Calculated density of states near the Fermi level, surface energy and work function of films that contain nickel

The table lists the calculated density of states near the Fermi level, surface energy and work function of 8 films that contain nickel, obtained at the PBEsol level with GPAW 26.7.0.

```
crystal            crystal structure    film  DOS within 0.2 eV of the Fermi level (states/eV per atom)  surface energy (J/m²)  work function (eV)
BaNi2AsP(100)                   I4mm   5.9 Å                                                        0.6                  0.969                 3.4
CoNiRuGe6(110)                  Imm2  13.1 Å                                                        0.5                  0.976                 4.7
CoNiSi2Ge2(11-20)               R-3m   5.8 Å                                                        0.6                  1.486                 4.8
AlNi(110)                  CsCl type  22.3 Å                                                        0.4                  1.788                 4.9
NiPdSi2(110)                  P2_1/m   8.6 Å                                                        0.3                  1.804                 4.7
Al2NiPt(100)                  Pmn2_1   6.2 Å                                                        0.4                  1.814                 4.8
Fe2Co2NiPt(010)                 Amm2   5.5 Å                                                        1.1                  2.706                 4.9
NiB(001)                        Cmcm  10.4 Å                                                        0.3                  2.813                 5.3
```

Broadly, the crystals with the larger work functions were also those with the higher surface energies. Not every pair followed this tendency. CoNiSi2Ge2(11-20) had the larger work function (4.8 eV against 4.7 eV for NiPdSi2(110)), yet its surface energy was lower: 1.486 J/m² against 1.804 J/m².